### Computed values of densities of states near the Fermi level for crystals of space group P4/nmm

For 19 crystals of space group P4/nmm, the densities of states near the Fermi level were calculated with PBEsol, using Quantum ESPRESSO. The results are given in the table below. The structures entering these calculations were taken from an earlier relaxation with PBE. The mean atomic mass is not a result of the calculations, but follows directly from the formula.

```
crystal  mean atomic mass (u)  DOS within 0.2 eV of the Fermi level (states/eV per atom)
GaCuSi                   53.8                                                      0.292
TiCu                     55.7                                                      0.616
YCuAs2                   75.6                                                      0.258
BaNiS2                   65.0                                                      0.503
AlCu                     45.3                                                      0.372
TaMo                    138.4                                                      0.602
HfBrCl                   97.9                                                      1.199
NiCu                     61.1                                                      1.103
CoCu                     61.2                                                      0.867
ScHfN2                   62.9                                                      0.231
HfTiN2                   63.6                                                      0.394
TaPd                    143.7                                                      0.539
TaW                     182.4                                                      0.637
HfTaN2                   96.9                                                      0.357
TaCu                    122.2                                                      0.940
LaCoPO                   61.2                                                      0.361
YAuAs2                  108.9                                                      0.324
NiPd                     82.6                                                      1.476
ZrNiP2                   53.0                                                      0.427
```

The highest density of states near the Fermi level in the table belongs to NiPd, at 1.476 states/eV per atom, and the lowest to ScHfN2, at 0.231 states/eV per atom. In this set of crystals, the mean atomic mass does not follow the density of states near the Fermi level in any recognizable way. Among the crystals listed, 4 contain nickel. Their mean density of states near the Fermi level is 0.877 states/eV per atom, compared with 0.533 states/eV per atom for the rest.